# Crystals of four elements, calculated mean nearest-neighbour distance and formation energy

Listed are 13 crystals of four elements with their mean nearest-neighbour distance and formation energy, as calculated with LDA in CP2K.

| crystal | structure | mean nearest-neighbour distance (Å) | formation energy (eV/atom) |
|---|---|---|---|
| Sn2Pb6TeSe7 | Pm | 2.9745 | -0.4556 |
| GeSb2Te3Se | Cm | 2.8687 | -0.1084 |
| SnPb4Te2S3 | I4mm | 2.8631 | -0.4248 |
| Mg4Te2SeS | Amm2 | 2.5738 | -1.0231 |
| Al2In5As5P2 | R3m | 2.5152 | -0.2782 |
| Mo2TeSe2S | R3m | 2.5089 | -0.6238 |
| AlGaSbAs | Pmm2 | 2.5051 | -0.2605 |
| GaHgSeS | R3m | 2.4735 | -0.2244 |
| Sc3AlGa4As8 | Pm | 2.4650 | -0.4780 |
| MgCuPI | Pmm2 | 2.4065 | -0.3160 |
| Al2GaInP4 | P-4m2 | 2.3723 | -0.4672 |
| Ti5GeSnC5 | Cm | 2.0723 | -0.2023 |
| Al2In2SbN3 | P3m1 | 2.0636 | -0.6763 |

The formation energy and the mean nearest-neighbour distance show no clear relation in this table.